This memo covers 14 crystals that contain aluminium. For each one the table gives formation energy and volume per atom, as calculated with PET-MAD-S 1.6 in UPET 0.3.1.

```
crystal            formation energy (eV/atom)  volume per atom (Å³)
Al2In2Bi3P (Pmm2)                      -0.110                  31.7
LaAl6 (Pm-3m)                           0.537                  31.6
Al2Ga5Ge (P3m1)                         0.163                  21.8
CaAlSiH (P3m1)                         -0.459                  17.4
LiAl3 (I4/mmm)                         -0.063                  16.0
Li2Al3Ag3 (Pmmm)                       -0.151                  15.8
Al4Cu (Immm)                           -0.044                  14.8
YAlIn2N4 (I-4m2)                       -0.667                  12.2
AlBPN (Cm)                             -0.441                  11.9
ScAlGa2N4 (Pm)                         -1.175                  11.9
AlCuNF (P3m1)                          -1.498                  11.6
Al5InN6 (Pm)                           -1.332                  11.2
AlGa2N3 (P6_3mc)                       -0.997                  11.1
Sc3AlInN5 (Imm2)                       -1.544                  11.0
```

Sorting by volume per atom mostly sorts by formation energy as well: crystals with a larger volume per atom generally show a higher formation energy. Compare CaAlSiH with Al4Cu: CaAlSiH has the larger volume per atom, 17.4 Å³ against 14.8 Å³, and still its formation energy is lower, -0.459 eV/atom against -0.044 eV/atom. Another exception is Al2In2Bi3P compared with Al2Ga5Ge. Al2In2Bi3P has the larger volume per atom (31.7 Å³ against 21.8 Å³), yet its formation energy of -0.110 eV/atom is lower than the 0.163 eV/atom of Al2Ga5Ge. If we split the table, the 7 crystals that contain nitrogen come to -1.093 eV/atom on average for formation energy, and the remaining ones to -0.018 eV/atom. For formation energy, the range runs from -1.544 eV/atom for Sc3AlInN5 up to 0.537 eV/atom for LaAl6.